Crystals of three elements: density of states near the Fermi level and Fermi velocity

The table lists the density of states near the Fermi level and Fermi velocity of 14 crystals of three elements, calculated with r2SCAN in VASP. Before these calculations, the crystal structures were relaxed with PBE. The mean atomic mass in the table follows from the formula rather than from the calculations.

```
crystal            DOS within 0.2 eV of the Fermi level (states/eV per atom)  mean atomic mass (u)  mean Fermi velocity (×10⁵ m/s)
MnCo2Au (Pmm2)                                                          0.83                    92                             2.6
TiAl2Ag (R3m)                                                           0.64                    52                             3.0
TiTaW (P3m1)                                                            1.14                   138                             3.1
Mn2CoNi (P4/mmm)                                                        0.41                    57                             3.3
CoNiPd (P3m1)                                                           1.07                    75                             3.3
NiCuIr (P3m1)                                                           0.78                   105                             3.9
GeSn2C (P3m1)                                                           0.18                    81                             3.9
MnFeB2 (Amm2)                                                           0.40                    33                             4.0
Cd2TeSe (P4/mmm)                                                        0.22                   108                             4.1
AlNiCu (Imm2)                                                           0.45                    50                             6.4
ZnGeTe2 (R-3m)                                                          0.27                    98                             6.8
ScZn2Au (Heusler)                                                       0.30                    93                             6.9
YInCu2 (Heusler)                                                        0.33                    83                             7.2
Al2CuAg (R3m)                                                           0.27                    56                             9.5
```

When we move to crystals whose Fermi velocity is higher, the density of states near the Fermi level mostly becomes lower. YInCu2 runs against this tendency: its Fermi velocity is higher than that of GeSn2C (7.2 ×10⁵ m/s against 3.9 ×10⁵ m/s), yet its density of states near the Fermi level is higher (0.33 states/eV per atom against 0.18 states/eV per atom). If we average over the 4 crystals that contain copper, we obtain a Fermi velocity of 6.8 ×10⁵ m/s. The remaining crystals give 4.1 ×10⁵ m/s.